The table below lists the density and volume per atom of 11 crystals of space group P-6m2, calculated with PBE in VASP. The mean atomic mass in the table is not a calculated result. It follows directly from the formula.

| crystal | mean atomic mass (u) | density (g/cm³) | volume per atom (Å³) |
|---|---|---|---|
| Ru4Mo | 100.05 | 11.7 | 14.2 |
| GaBiSe4 | 99.10 | 7.2 | 22.8 |
| ScIn3SbP | 90.36 | 5.8 | 25.9 |
| ZrNb3N | 76.79 | 6.6 | 19.3 |
| BaZrO3 | 55.31 | 3.8 | 24.0 |
| ZnBeTeO | 54.50 | 5.5 | 16.6 |
| Si4PI | 45.04 | 3.9 | 19.2 |
| ZrTi3N4 | 36.36 | 5.9 | 10.2 |
| LiCl | 21.20 | 2.0 | 17.8 |
| Si3B2C2 | 18.56 | 2.6 | 11.8 |
| Be2S | 16.69 | 2.0 | 13.6 |

- As a rule, the mean atomic mass and the density go up together here, though not in every case.
- It does not hold for BaZrO3 and ZrTi3N4. Here the crystal with the higher mean atomic mass, BaZrO3 (55.31 u against 36.36 u), is also the one whose density is lower (3.8 g/cm³ against 5.9 g/cm³).
- The lower density of BaZrO3 comes from the room its atoms take up, 24.0 Å³ per atom against 10.2 Å³ for ZrTi3N4. This outweighs their greater mass, since density is mean atomic mass divided by volume per atom.